Computed values for crystals of space group I-4: density, mean nearest-neighbour distance and minimum direct gap

The table lists the density, mean nearest-neighbour distance and minimum direct gap of 17 crystals of space group I-4. The values were calculated with PBEsol in VASP 6.6.1.

```
crystal     density (g/cm³)  mean nearest-neighbour distance (Å)  minimum direct gap (eV)
Zn2SiSnSb4              5.5                                2.635                      0.2
AlInAg2Se4              5.4                                2.483                      0.4
AlGaCu2Se4              5.2                                2.397                      0.5
ZrHf2TiS8               5.3                                2.413                      0.7
AlGaCu2Te4              5.7                                2.571                      0.7
AlInCu2S4               4.3                                2.302                      0.8
BeAg2SnS4               4.8                                2.245                      0.9
AlGaCu2S4               4.0                                2.273                      1.3
HfHg2Se4                7.6                                2.564                      1.4
MgCuAgSiS4              3.7                                2.245                      1.5
AlIn2BN4                6.0                                1.783                      1.5
NaLiGa2Te4              4.5                                2.691                      1.6
Si5PbN8                 5.1                                1.760                      2.4
BaCdW2O8                7.1                                1.924                      2.7
ZrHfSn2O8               7.8                                2.014                      3.1
CaMgW2O8                6.5                                1.893                      3.5
Zr2GeSnO8               6.4                                1.929                      3.6
```

The table shows a tendency. The larger the minimum direct gap, the smaller the mean nearest-neighbour distance, in most cases. NaLiGa2Te4 goes against this tendency when set beside AlGaCu2Se4. Its minimum direct gap is larger (1.6 eV against 0.5 eV). Its mean nearest-neighbour distance is larger (2.691 Å against 2.397 Å). The minimum direct gap of ZrHfSn2O8, 3.1 eV, is larger than the 1.5 eV of AlIn2BN4. Even so, the mean nearest-neighbour distance of ZrHfSn2O8 is larger, at 2.014 Å compared with 1.783 Å for AlIn2BN4. This is also an exception. The mean minimum direct gap is 3.2 eV for the 4 crystals that contain oxygen. It is 1.1 eV for the rest. The minimum direct gap ranges from 0.2 eV for Zn2SiSnSb4 to 3.6 eV for Zr2GeSnO8.